For 8 crystals of space group C2/m, the table gives the band gaps. The values come from calculations with vdW-DF-cx, carried out in SIESTA 5.4.2. The crystal structures had been relaxed beforehand with a different method, rev-vdW-DF2. The formula alone fixes the mean atomic mass listed in the table.

| crystal | mean atomic mass (u) | band gap (eV) |
|---|---|---|
| FeNiBr4 | 72.4 | 0.00 |
| FeNiI4 | 103.7 | 0.00 |
| ScBN2 | 20.9 | 0.00 |
| FeNiCl4 | 42.7 | 0.00 |
| MnNi2Cl6 | 42.8 | 0.50 |
| W2TeSe3 | 122.0 | 0.84 |
| AlTlBr4 | 91.8 | 2.51 |
| AlBN2 | 16.5 | 3.07 |

Sorting the crystals by mean atomic mass leaves their band gaps without a recognizable pattern. Of the crystals in the table, 4 contain nickel. Their band gap averages 0.12 eV, against 1.60 eV for the others.